**Volume per atom and band gap of crystals that contain oxygen: Calculated Values**

The table lists the volume per atom and band gap of 7 crystals that contain oxygen, calculated with PBEsol in VASP.

<table>
<tr><th>crystal</th><th>structure</th><th>volume per atom (Å³)</th><th>band gap (eV)</th></tr>
<tr><td>K2CO3</td><td>P2_1/c</td><td>15.70</td><td>3.8</td></tr>
<tr><td>Zr2GeO6</td><td>Immm</td><td>10.32</td><td>0.8</td></tr>
<tr><td>Cs2Al2Sb2O7</td><td>P-3m1</td><td>19.35</td><td>3.5</td></tr>
<tr><td>Sr3Hf2TiO9</td><td>P4/mmm</td><td>13.15</td><td>1.8</td></tr>
<tr><td>NbIr2RuO8</td><td>Cmmm</td><td>10.86</td><td>0.0</td></tr>
<tr><td>K2TaVO6</td><td>Fm-3m</td><td>11.73</td><td>0.7</td></tr>
<tr><td>Hf2WSiO8</td><td>Pm</td><td>10.94</td><td>0.0</td></tr>
</table>

Of all entries, Cs2Al2Sb2O7 reaches the largest volume per atom (19.35 Å³) and Zr2GeO6 the smallest (10.32 Å³). In most pairs, the crystal with the larger volume per atom also has the larger band gap. Hf2WSiO8 and Zr2GeO6 run against this tendency: Hf2WSiO8 has the larger volume per atom (10.94 Å³ against 10.32 Å³), yet its band gap is smaller, 0.0 eV against 0.8 eV.